Results for crystals that contain arsenic: density of states near the Fermi level and formation energy

For this report I calculated the density of states near the Fermi level and formation energy of 10 crystals that contain arsenic with PBEsol, using GPAW, and the results are collected in the table. I added the mean atomic mass for comparison. It is taken from the formula and is not an output of the calculations.

| crystal | DOS within 0.2 eV of the Fermi level (states/eV per atom) | formation energy (eV/atom) | mean atomic mass (u) |
|---|---|---|---|
| Cd3Ag3AsP2 (P-6) | 0.3 | 0.11 | 88.6 |
| AlPbAsSe (P4/mmm) | 0.2 | -0.19 | 97.0 |
| TaWMo2As4 (P-6m2) | 1.0 | 0.45 | 107.0 |
| ZnSbAsO (P4/nmm) | 0.1 | -0.50 | 69.5 |
| TaReAs3 (Cm) | 0.4 | -0.25 | 118.4 |
| In2WMoAs2 (C2/m) | 0.7 | 0.20 | 109.9 |
| KBaFe4As4 (C2/m) | 0.8 | -0.44 | 69.9 |
| HgRuAs2 (R3m) | 0.8 | 0.30 | 112.9 |
| AlIn4Sb4As (P4mm) | 0.5 | 0.09 | 104.8 |
| Ti6GaAs (P-6m2) | 0.9 | -0.44 | 54.0 |

In general I found that a higher mean atomic mass goes together with a higher formation energy, but not in every case. For TaReAs3 and Cd3Ag3AsP2, the relation is reversed. The mean atomic mass of TaReAs3 is higher (118.4 u against 88.6 u), but its formation energy is lower (-0.25 eV/atom against 0.11 eV/atom). I found the highest formation energy for TaWMo2As4, at 0.45 eV/atom, while the lowest belongs to ZnSbAsO, at -0.50 eV/atom.